Point defects in crystals that contain caesium compared by gap between filled and empty levels and distance to the site's neighbours

The gap between filled and empty levels and distance to the site's neighbours listed here for 14 point defects in crystals that contain caesium are calculated values (r2SCAN, the unnamed code).

| crystal | crystal structure | defect | gap between filled and empty levels (eV) | mean distance to neighbours (Å) |
|---|---|---|---|---|
| Cs2SiF6 | Fm-3m | Ge-doped, cell of 36 atoms | 7.626 | 1.8071 |
| Cs2SnCl6 | Fm-3m | Te-doped, cell of 36 atoms | 2.705 | 2.5578 |
| CsBe2BO3F2 | R32 | P-doped, cell of 36 atoms | 1.937 | 1.8263 |
| Cs3K2AgSb2 | R-3m | Au-doped, cell of 32 atoms | 1.507 | 2.6806 |
| CsIO3 | R3m | P-doped, cell of 45 atoms | 0.934 | 2.3641 |
| CsCSN | Pnma | 25% Sb | 0.458 | 2.0756 |
| CsFeS2 | Immm | N-doped, cell of 32 atoms | 0.232 | 1.7576 |
| Cs2MnTe2 | C2/c | Ba-doped, cell of 30 atoms | 0.000 | 3.8716 |
| Cs2PdC2 | P-3m1 | B-doped, cell of 30 atoms | 0.000 | 1.4078 |
| Cs2PtI6 | Fm-3m | 16.7% Te | 0.000 | 2.6451 |
| Cs2CuAuO2 | C2/m | Pb-doped, cell of 36 atoms | 0.000 | 2.2386 |
| CsAuBr3 | I4/mmm | Se-doped, cell of 30 atoms | 0.000 | 2.3537 |
| Cs2TeCl6 | Fm-3m | In-doped, cell of 36 atoms | 0.000 | 2.5384 |
| Cs2O | Pnnm | Cl-doped, cell of 24 atoms | 0.000 | 3.3228 |

A plot of distance to the site's neighbours against gap between filled and empty levels for these crystals would show scatter rather than a trend. Of all entries, Ba-doped Cs2MnTe2 reaches the largest distance to the site's neighbours, 3.8716 Å, while B-doped Cs2PdC2 has the smallest distance to the site's neighbours, 1.4078 Å.